# Crystals of three elements: computed density and volume per atom

Below are the density and volume per atom of 11 crystals of three elements. These were computed, not measured. We used PBE as run in VASP. We did not calculate the mean atomic mass. We read it off the chemical formula.

| crystal | structure | mean atomic mass (u) | density (g/cm³) | volume per atom (Å³) |
|---|---|---|---|---|
| CsCaH3 | cubic perovskite | 35.2 | 2.96 | 19.7 |
| Hf3SiC | P6_3/mmc | 115.1 | 11.27 | 17.0 |
| AgRu3Si | Pm-3m | 87.8 | 8.55 | 17.1 |
| ZrRu4Si | P4/mmm | 87.3 | 8.50 | 17.1 |
| ScSn3Se | Pm-3m | 96.0 | 4.63 | 34.4 |
| Cu3SbS4 | I-42m | 55.1 | 4.57 | 20.0 |
| Ca3TlRh | P6_3/m | 85.5 | 4.78 | 29.7 |
| Zr2PbH6 | Fm-3m | 44.0 | 5.38 | 13.6 |
| LuY3O2 | P6/mmm | 78.9 | 3.54 | 37.0 |
| AlIn3N2 | P-3m1 | 66.6 | 6.33 | 17.4 |
| AuW2N3 | P6mm | 101.1 | 14.30 | 11.7 |

- The volume per atom was largest for LuY3O2 (37.0 Å³) and smallest for AuW2N3 (11.7 Å³).
- A higher density generally went with a smaller volume per atom. This was a tendency, not a strict rule.
- The tendency failed for ScSn3Se and CsCaH3. ScSn3Se had a higher density (4.63 g/cm³ against 2.96 g/cm³). But its volume per atom of 34.4 Å³ was larger than the 19.7 Å³ of CsCaH3.
- ScSn3Se was denser than CsCaH3. This held even though ScSn3Se had the larger volume per atom. Its atoms weighed more on average: 96.0 u compared with 35.2 u. With density equal to mean atomic mass over volume per atom, that was enough.
- A similar density did not mean a similar volume per atom. ScSn3Se and Cu3SbS4 had density values of 4.63 g/cm³ and 4.57 g/cm³, but volume per atom values of 34.4 Å³ and 20.0 Å³.